A table of crystals of two elements: maximum atomic spin moment and maximum zone-centre phonon frequency without LO shift

Using PBEsol in VASP 6.6.1, we calculated the maximum atomic spin moment and maximum zone-centre phonon frequency without LO shift of 19 crystals of two elements, and the results are collected in the table below.

| crystal | max. spin moment of an atom (μB) | max. phonon at Γ, no LO shift (cm⁻¹) |
|---|---|---|
| Co2Pd (CdI2 type) | 1.751 | 297.93 |
| MnO (rock salt) | 4.130 | 354.87 |
| Fe3Ge (Cu3Au type) | 2.118 | 287.01 |
| TiCl2 (fluorite) | 1.606 | 255.85 |
| CrRh3 (Cu3Au type) | 1.663 | 235.85 |
| Fe4N (Pm-3m) | 2.945 | 628.83 |
| Fe3Pd (Cu3Au type) | 2.626 | 292.04 |
| CeAl4 (I4/mmm) | 0.521 | 405.90 |
| CoRh (WC type) | 1.852 | 279.98 |
| Ni2Pd (I4/mmm) | 0.720 | 260.35 |
| Ni2Pt (P-3m1) | 0.737 | 277.97 |
| MnO (P4_2/mmc) | 3.123 | 621.62 |
| Co2Pd (P-3m1) | 1.751 | 298.03 |
| PrO2 (fluorite) | 1.126 | 434.96 |
| CrPt3 (Cu3Au type) | 2.639 | 207.93 |
| CoMo (CsCl type) | 1.388 | 143.01 |
| FeCo3 (Cu3Au type) | 2.486 | 308.50 |
| DyMg (CsCl type) | 4.649 | 214.44 |
| GdO (zinc blende) | 6.769 | 225.95 |

The maximum zone-centre phonon frequency without LO shift and the maximum atomic spin moment show no clear relation to each other here. Among the 4 crystals that contain oxygen, the mean maximum atomic spin moment comes to 3.787 μB, whereas the other crystals average 1.963 μB. GdO has the largest maximum atomic spin moment in the table, 6.769 μB, and CeAl4 the smallest maximum atomic spin moment, 0.521 μB.